## Films with (001) faces that contain silver: calculated mean nearest-neighbour distance, density of states near the Fermi level, work function and surface energy

Using the unnamed code with PBEsol, we calculated the mean nearest-neighbour distance, density of states near the Fermi level, work function and surface energy of 6 films with (001) faces that contain silver, and the results are collected in the table.

| crystal | crystal structure | film | mean nearest-neighbour distance (Å) | DOS within 0.2 eV of the Fermi level (states/eV per atom) | work function (eV) | surface energy (J/m²) |
|---|---|---|---|---|---|---|
| Cu2AgSn(001) | Cmcm | 8.8 Å | 2.677 | 0.303 | 4.6 | 0.94 |
| Ag(001) | fcc | 6.1 Å | 2.841 | 0.341 | 4.5 | 1.13 |
| In5Ag2(001) | C2/m | 21.3 Å | 2.969 | 0.428 | 4.0 | 0.53 |
| CuAgSn(001) | I4/mmm | 13.3 Å | 2.689 | 0.454 | 4.5 | 0.89 |
| Zr2Ag(001) | I4/mmm | 11.9 Å | 2.961 | 1.359 | 3.8 | 2.46 |
| ZrAg(001) | P4/nmm | 6.5 Å | 2.857 | 2.056 | 4.0 | 2.62 |

Values of mean nearest-neighbour distance range from 2.677 Å for Cu2AgSn(001) up to 2.969 Å for In5Ag2(001). Sorting by work function shows a tendency: the larger the work function, the smaller the mean nearest-neighbour distance, with some departures. Consider In5Ag2(001) and Zr2Ag(001). Although the work function of In5Ag2(001) is larger (4.0 eV against 3.8 eV), its mean nearest-neighbour distance is larger: 2.969 Å against 2.961 Å.